## Formation energy and density across a set of crystals that contain lead

This table covers 19 crystals that contain lead. For each crystal it gives formation energy and density. The values come from r2SCAN calculations run in VASP.

| crystal | structure | formation energy (eV/atom) | density (g/cm³) |
|---|---|---|---|
| PbSeS | Ima2 | -0.399 | 6.9 |
| SrYPb6 | Fm-3m | -0.418 | 9.9 |
| CsPbI3 | cubic perovskite | -1.308 | 4.7 |
| Pb2TeSe | Pm | -0.584 | 8.0 |
| BaSr2PbO | P4/mmm | -1.600 | 5.9 |
| Si3Ge3Pb2C2 | R3m | 0.500 | 6.1 |
| TaSnPb2O6 | P4/mmm | -1.896 | 9.7 |
| Pb5Te4S | I4/mmm | -0.519 | 7.9 |
| HfTiPb2O6 | P4/mmm | -2.683 | 9.3 |
| CdHgPbTe2Se | Cm | -0.410 | 7.0 |
| Zn4Ge2SnPbAs8 | C2 | -0.204 | 5.7 |
| Au2Pb | cubic Laves | -0.066 | 15.3 |
| Hf2SnPb3O9 | P4/mmm | -2.417 | 9.9 |
| GePb3C2 | Cm | 1.134 | 8.8 |
| HgPb2Te3 | Immm | -0.320 | 8.4 |
| SrGe2PbO6 | Fm-3m | -2.001 | 7.9 |
| ZrSnPb2O6 | Cm | -2.193 | 8.4 |
| Pb6TeSe3S2 | Cm | -0.588 | 7.6 |
| HgPbSe2 | P3m1 | -0.324 | 6.8 |

In this table, the formation energy and the density show no clear relation. The mean formation energy is -2.132 eV/atom for the 6 crystals that contain oxygen and -0.270 eV/atom for all others. The formation energy is highest for GePb3C2 (1.134 eV/atom) and lowest for HfTiPb2O6 (-2.683 eV/atom).